# Band gaps across a set of crystals that contain oxygen

We calculated the band gaps of 12 crystals that contain oxygen with TPSS, using VASP. The results are shown in the table below. Before these calculations, the crystal structures had been relaxed with PBE. The mean atomic mass is given for reference. It follows from the formula and is not something the calculations produce.

```
crystal             mean atomic mass (u)  band gap (eV)
AlCuO2 (R-3m)                      30.63          1.811
TaAlO4 (Cmc2_1)                    45.32          3.504
MgCuO2 (R-3m)                      29.96          0.000
ScAlGa2O6 (R3)                     30.74          3.927
NaLaHf2O6 (P4/mmm)                 61.49          3.637
Sc2CO (P-6m2)                      29.48          0.000
ZrHf2GeO8 (Amm2)                   54.07          2.603
CrHg2O4 (I4/mmm)                   73.88          0.000
SeO2 (P4_2/mnm)                    36.99          0.000
Pr2VCrO6 (P4/mmm)                  48.08          0.000
TiO2 (rutile)                      26.62          1.914
V2Cd2O7 (C2/m)                     39.88          2.515
```

If we compare the band gap with the mean atomic mass, no clear pattern appears. Knowing one of them here does not tell us much about the other. If we pick out the 3 crystals that contain aluminium, their mean band gap comes to 3.081 eV. The others have a mean band gap of 1.185 eV.